# Copper-doped crystals: gap between filled and empty levels and maximum atomic spin moment

The table lists the gap between filled and empty levels and maximum atomic spin moment of 13 copper-doped crystals. All values were calculated with HSE06 in VASP 6.6.1. Structural relaxation was done separately, using PBE.

| crystal | crystal structure | defect | gap between filled and empty levels (eV) | max. spin moment of an atom (μB) |
|---|---|---|---|---|
| MgZnO2 | P3m1 | Cu-doped, cell of 32 atoms | 0.000 | 0.6 |
| CdAl2O4 | spinel | Cu-doped, cell of 28 atoms | 0.000 | 0.6 |
| ZnCd2HgSe4 | Cm | Cu-doped, cell of 32 atoms | 0.000 | 0.2 |
| Cs4PdPtC4 | P-3m1 | Cu-doped, cell of 40 atoms | 0.000 | 0.0 |
| Ga2CdTe4 | I-4 | Cu-doped, cell of 35 atoms | 0.052 | 0.2 |
| MgZnCd2Te4 | I-4 | Cu-doped, cell of 32 atoms | 0.240 | 0.2 |
| CdHgS2 | Cm | Cu-doped, cell of 36 atoms | 0.534 | 0.4 |
| MgZn5S6 | Cm | Cu-doped, cell of 36 atoms | 0.950 | 0.5 |
| MnCO3 | R-3c | Cu-doped, cell of 40 atoms | 1.526 | 4.6 |
| Cd2SnO4 | Pbam | Cu-doped, cell of 28 atoms | 1.853 | 0.7 |
| MgZn5O6 | R3 | Cu-doped, cell of 24 atoms | 2.480 | 0.8 |
| ZnWO4 | P2/c | Cu-doped, cell of 24 atoms | 2.952 | 0.8 |
| ZnSb2O4 | P4_2/mbc | Cu-doped, cell of 28 atoms | 3.619 | 0.7 |

The 7 crystals that contain oxygen have a mean gap between filled and empty levels of 1.776 eV. For the others, the mean is 0.296 eV. The gap between filled and empty levels generally increases with the maximum atomic spin moment. This holds for most, though not necessarily all, of the crystals. Compare Cu-doped MgZnO2 with Cu-doped MgZnCd2Te4. The maximum atomic spin moment is 0.6 μB for Cu-doped MgZnO2 and 0.2 μB for Cu-doped MgZnCd2Te4. The gap between filled and empty levels, however, is 0.000 eV for Cu-doped MgZnO2 and 0.240 eV for Cu-doped MgZnCd2Te4, so that of Cu-doped MgZnO2 is smaller.